Using PBE as implemented in GPAW, the mean nearest-neighbour distance and density were calculated for 12 crystals of three elements. The results are shown below. Keep in mind that the mean atomic mass needs no calculation of this kind, since the formula alone fixes it.

```
crystal   structure  mean nearest-neighbour distance (Å)  mean atomic mass (u)  density (g/cm³)
Li2CuBi     Heusler                               2.8277                    72              6.8
TaNbC2         Ama2                               2.2700                    74             10.7
MgZn3O4        Amm2                               1.9684                    36              4.6
SiSnSe4          P2                               2.3887                    77              4.3
Ti2SnO6        C222                               1.8317                    34              2.7
K3GaTe3      P2_1/c                               3.0247                    81              3.4
CoPdAs         Pnma                               2.3921                    80              9.6
Pt6SiGe2        P-6                               2.4956                   149             15.9
MgPbN2         R-3m                               2.3248                    65              8.5
SnPb2Se3      P-3m1                               3.0668                   128              7.3
Ta3NbP4          Pm                               2.4980                    95              9.7
SrCuO2       P4/mmm                               2.1461                    46              5.6
```

The mean nearest-neighbour distance ranges from 1.8317 Å for Ti2SnO6 up to 3.0668 Å for SnPb2Se3. If we order the crystals by mean nearest-neighbour distance, the mean atomic mass mostly increases along the list as well. Not every pair follows this. Although Li2CuBi has a larger mean nearest-neighbour distance than CoPdAs (2.8277 Å against 2.3921 Å), its mean atomic mass is lower (72 u against 80 u). Pt6SiGe2 and Ta3NbP4 have nearly the same mean nearest-neighbour distance (2.4956 Å and 2.4980 Å), but clearly different mean atomic masses (149 u and 95 u).